Crystals of space group R3m that contain carbon compared by maximum zone-centre phonon frequency without LO shift, transverse speed of sound, density and volume per atom

The table lists maximum zone-centre phonon frequency without LO shift, transverse speed of sound, density and volume per atom for 15 crystals of space group R3m that contain carbon, all computed with PET-MAD-S 1.6 in UPET.

| crystal | max. phonon at Γ, no LO shift (cm⁻¹) | transverse speed of sound (km/s) | density (g/cm³) | volume per atom (Å³) |
|---|---|---|---|---|
| Si4GeC5 | 906 | 6.7 | 3.816 | 10.66 |
| NbMoCN | 636 | 3.3 | 8.238 | 10.83 |
| NbSi4C5 | 861 | 5.7 | 3.968 | 11.10 |
| Si4SnC5 | 930 | 5.9 | 4.209 | 11.48 |
| WMoC | 624 | 2.8 | 13.170 | 12.26 |
| NbAlC | 623 | 3.9 | 5.760 | 12.67 |
| TiWPC | 629 | 3.5 | 8.988 | 12.69 |
| TiMoSiC | 629 | 4.1 | 5.940 | 12.85 |
| TiWSiC | 650 | 3.3 | 8.759 | 12.88 |
| HfSiC2 | 808 | 2.9 | 7.301 | 13.11 |
| TiNbGeC | 628 | 3.4 | 6.749 | 13.87 |
| Si7Ge3C4 | 816 | 4.4 | 3.861 | 14.21 |
| NbAuGeC | 605 | 1.5 | 8.714 | 17.84 |
| TaSi4Ge4C | 734 | 2.6 | 5.129 | 19.29 |
| MgSnTeC | 631 | 2.1 | 4.744 | 24.73 |

Crystals with a higher density mostly have a lower maximum zone-centre phonon frequency without LO shift. One exception is TiWSiC. Its density is higher than that of NbAlC (8.759 g/cm³ vs 5.760 g/cm³), but its maximum zone-centre phonon frequency without LO shift is higher (650 cm⁻¹ vs 623 cm⁻¹). For the 8 entries that contain silicon, the maximum zone-centre phonon frequency without LO shift averages 792 cm⁻¹. The remaining ones average 625 cm⁻¹. Si4SnC5 tops the table in maximum zone-centre phonon frequency without LO shift with 930 cm⁻¹, while NbAuGeC sits at the bottom with 605 cm⁻¹.